# Net spin moments per atom for a set of crystals of two elements

Values: net spin moments per atom of 12 crystals of two elements, obtained from vdW-DF-cx calculations run in SIESTA. Structures: relaxed with PBEsol before these calculations. The mean atomic mass is not a calculated result but follows from the formula.

```
crystal	net moment per atom (μB)	mean atomic mass (u)
CuRu3 (Cu3Au type)	0.33	91.7
CrB2 (P6/mmm)	0.22	24.5
CoW (CsCl type)	0.00	121.4
TiCo (CsCl type)	0.24	53.4
NiPt (WC type)	0.51	126.9
CoH (rock salt)	0.55	30.0
Ni3Pt (Cu3Au type)	0.57	92.8
NiCu (C2/m)	0.12	61.1
VO2 (P4_2/mnm)	0.33	27.6
Ni2Pt (P2/m)	0.54	104.2
FeAs (Pnma)	0.00	65.4
Cr2O3 (R-3c)	1.20	30.4
```

Sorting by net spin moment per atom gives no clear order in mean atomic mass. CoH and Ni2Pt have nearly the same net spin moment per atom (0.55 μB, 0.54 μB) but clearly different mean atomic masses (30.0 u, 104.2 u).